# Films with (110) faces: mean nearest-neighbour distance, work function, density of states near the Fermi level and surface energy

Each row is one of 8 films with (110) faces. The mean nearest-neighbour distance, work function, density of states near the Fermi level and surface energy come from calculations with LDA. The program was VASP.

<table>
<tr><th>crystal</th><th>crystal structure</th><th>film</th><th>mean nearest-neighbour distance (Å)</th><th>work function (eV)</th><th>DOS within 0.2 eV of the Fermi level (states/eV per atom)</th><th>surface energy (J/m²)</th></tr>
<tr><td>CeTe(110)</td><td>CsCl type</td><td>10.6 Å</td><td>3.1990</td><td>3.099</td><td>4.3</td><td>0.77</td></tr>
<tr><td>SmBi(110)</td><td>rock salt</td><td>6.7 Å</td><td>3.1431</td><td>3.788</td><td>6.1</td><td>0.90</td></tr>
<tr><td>TaC(110)</td><td>zinc blende</td><td>10.1 Å</td><td>2.0282</td><td>4.310</td><td>0.4</td><td>2.62</td></tr>
<tr><td>Al2CuAg(110)</td><td>P4mm</td><td>6.0 Å</td><td>2.5957</td><td>4.598</td><td>0.4</td><td>1.27</td></tr>
<tr><td>NbAlRu2(110)</td><td>Heusler</td><td>6.4 Å</td><td>2.5725</td><td>4.797</td><td>0.8</td><td>2.90</td></tr>
<tr><td>Fe3NiB2(110)</td><td>Fmm2</td><td>5.3 Å</td><td>2.0215</td><td>4.925</td><td>0.9</td><td>3.21</td></tr>
<tr><td>MnRh(110)</td><td>CsCl type</td><td>16.7 Å</td><td>2.5232</td><td>5.006</td><td>1.0</td><td>2.41</td></tr>
<tr><td>Co2NiSi6(110)</td><td>Immm</td><td>6.1 Å</td><td>2.2649</td><td>5.213</td><td>0.3</td><td>1.61</td></tr>
</table>

The largest mean nearest-neighbour distance belongs to CeTe(110), with 3.1990 Å. The smallest mean nearest-neighbour distance belongs to Fe3NiB2(110), with 2.0215 Å. Here mean nearest-neighbour distance and surface energy mostly move in opposite directions. A larger mean nearest-neighbour distance usually comes with a lower surface energy. NbAlRu2(110) is an exception. Its mean nearest-neighbour distance is larger than that of Co2NiSi6(110) (2.5725 Å against 2.2649 Å). Yet its surface energy is higher: 2.90 J/m² against 1.61 J/m².